## Calculated effective electron mass, bulk modulus and density for a set of crystals that contain oxygen

Listed below are 6 crystals that contain oxygen together with their effective electron mass, bulk modulus and density. These quantities were computed with HSE06, and the calculations were run in the unnamed code. The mean atomic mass follows from the formula of each compound and is included for reference, not as a calculated result.

| crystal | structure | mean atomic mass (u) | electron mass (mₑ) | bulk modulus (GPa) | density (g/cm³) |
|---|---|---|---|---|---|
| BaTiO3 | R3m | 46.6 | 1.282 | 108.48 | 6.0 |
| BaSrTi2O6 | R3m | 41.7 | 0.929 | 125.07 | 5.6 |
| SrTiO3 | R3m | 36.7 | 0.689 | 147.02 | 5.1 |
| KTaO3 | cubic perovskite | 53.6 | 0.406 | 212.17 | 7.0 |
| BaSiO3 | cubic perovskite | 42.7 | 0.266 | 209.94 | 6.6 |
| BaSnO3 | cubic perovskite | 60.8 | 0.205 | 159.78 | 7.2 |

The highest bulk modulus in the table belongs to KTaO3, with 212.17 GPa. The lowest bulk modulus is that of BaTiO3, with 108.48 GPa. Crystals with a higher bulk modulus generally have a smaller effective electron mass, although the relation is not strict. One deviation concerns KTaO3 and BaSnO3. The bulk modulus is higher for KTaO3, at 212.17 GPa against 159.78 GPa, but the effective electron mass of KTaO3, 0.406 mₑ, is larger than that of BaSnO3, 0.205 mₑ. Among the crystals in the table, 3 contain titanium. Their mean bulk modulus is 126.86 GPa, compared with 193.96 GPa for the remainder.